### Films that contain gold: density of states near the Fermi level and work function

With r2SCAN in the unnamed plane-wave code, we calculate the density of states near the Fermi level and work function of 10 films that contain gold and list them below. The structures come from an earlier relaxation with PBEsol.

```json
[
  {"crystal": "TiAu(110)", "crystal structure": "Pmma", "film": "3.6 Å", "DOS within 0.2 eV of the Fermi level (states/eV per atom)": 0.79, "work function (eV)": 3.958},
  {"crystal": "In2Ni2Au(11-20)", "crystal structure": "P3m1", "film": "6.4 Å", "DOS within 0.2 eV of the Fermi level (states/eV per atom)": 0.57, "work function (eV)": 4.549},
  {"crystal": "AuSn2Sb2(010)", "crystal structure": "Aea2", "film": "6.6 Å", "DOS within 0.2 eV of the Fermi level (states/eV per atom)": 0.55, "work function (eV)": 4.322},
  {"crystal": "CuAu2Sn3(10-10)", "crystal structure": "P-3m1", "film": "3.7 Å", "DOS within 0.2 eV of the Fermi level (states/eV per atom)": 0.49, "work function (eV)": 4.505},
  {"crystal": "Tl2Au(101)", "crystal structure": "I4/mcm", "film": "6.7 Å", "DOS within 0.2 eV of the Fermi level (states/eV per atom)": 0.45, "work function (eV)": 3.744},
  {"crystal": "Cu3AuSn4(010)", "crystal structure": "C2/m", "film": "8.4 Å", "DOS within 0.2 eV of the Fermi level (states/eV per atom)": 0.43, "work function (eV)": 4.591},
  {"crystal": "Zn3Ga3CuAu2(10-10)", "crystal structure": "–", "film": "12 Å, Cu at the surface", "DOS within 0.2 eV of the Fermi level (states/eV per atom)": 0.36, "work function (eV)": 4.614},
  {"crystal": "CuAuSb(010)", "crystal structure": "Pmm2", "film": "10.5 Å", "DOS within 0.2 eV of the Fermi level (states/eV per atom)": 0.35, "work function (eV)": 4.618},
  {"crystal": "Ag3Au11Pd4(110)", "crystal structure": "–", "film": "8 Å, Pd at the surface", "DOS within 0.2 eV of the Fermi level (states/eV per atom)": 0.33, "work function (eV)": 4.755},
  {"crystal": "AgAu(101)", "crystal structure": "P4/mmm", "film": "11.7 Å", "DOS within 0.2 eV of the Fermi level (states/eV per atom)": 0.26, "work function (eV)": 4.743}
]
```

- TiAu(110) has the highest density of states near the Fermi level in the table, 0.79 states/eV per atom, and AgAu(101) has the lowest density of states near the Fermi level, 0.26 states/eV per atom.
- Where the density of states near the Fermi level is higher, the work function tends to be smaller.
- In2Ni2Au(11-20) and Tl2Au(101) break the tendency. The density of states near the Fermi level is higher for In2Ni2Au(11-20) (0.57 states/eV per atom, against 0.45 states/eV per atom), while the work function is larger for In2Ni2Au(11-20) (4.549 eV, against 3.744 eV).